The table below lists the elastic constant C44 and transverse speed of sound of 14 crystals of two elements, all calculated with PET-OMAD-S in UPET 0.3.1.

| crystal | structure | C44 (GPa) | transverse speed of sound (km/s) |
|---|---|---|---|
| VRh8 | I4/mmm | 202 | 3.7 |
| BP | zinc blende | 157 | 6.7 |
| Si2B13 | R-3m | 75 | 6.1 |
| V2Sn | I4/mmm | 74 | 2.9 |
| AlAg8 | I4/mmm | 51 | 2.0 |
| Al2Au | antifluorite | 48 | 2.2 |
| Sc2Se3 | R-3c | 39 | 2.6 |
| NaZn3 | Cu3Au type | 32 | 2.1 |
| SrPb3 | Cu3Au type | 22 | 1.3 |
| Mg3Sb2 | P-3m1 | 18 | 2.2 |
| HgTe | P3_121 | 16 | 1.2 |
| Na2Se | antifluorite | 14 | 2.3 |
| PbSe | rock salt | 10 | 1.6 |
| BaIn2 | P4/nmm | 8 | 1.4 |

Of all the crystals in the table, VRh8 has the highest elastic constant C44 (202 GPa) and BaIn2 the lowest (8 GPa). In general, the transverse speed of sound and the elastic constant C44 go up together, although not in every case. Na2Se and AlAg8 depart from this pattern. The transverse speed of sound is higher for Na2Se (2.3 km/s) than for AlAg8 (2.0 km/s), yet the elastic constant C44 of Na2Se, at 14 GPa, is lower than the 51 GPa found for AlAg8.